# Calculated maximum atomic spin moments of crystals of space group P-3m1

This table lists the maximum atomic spin moments of 7 crystals of space group P-3m1, which I calculated with PBEsol in VASP. The geometries were relaxed with PBE in a separate step before I ran these calculations. Unlike the other columns, the mean atomic mass needs no calculation beyond the formula.

```
crystal      mean atomic mass (u)  max. spin moment of an atom (μB)
TiMoN2                         43                             0.358
NaFe2O3                        30                             3.838
Mn3Ga2InNi6                    64                             3.429
Mn3Zn2Co6Sb                    64                             2.845
Mn3In2Co6Sb                    72                             3.147
MnCo2RuPb2                    115                             3.409
Fe5CoSe6                       68                             2.417
```

I could not find a clear link between the maximum atomic spin moment and the mean atomic mass in these data. I find the largest maximum atomic spin moment for NaFe2O3 (3.838 μB) and the smallest maximum atomic spin moment for TiMoN2 (0.358 μB).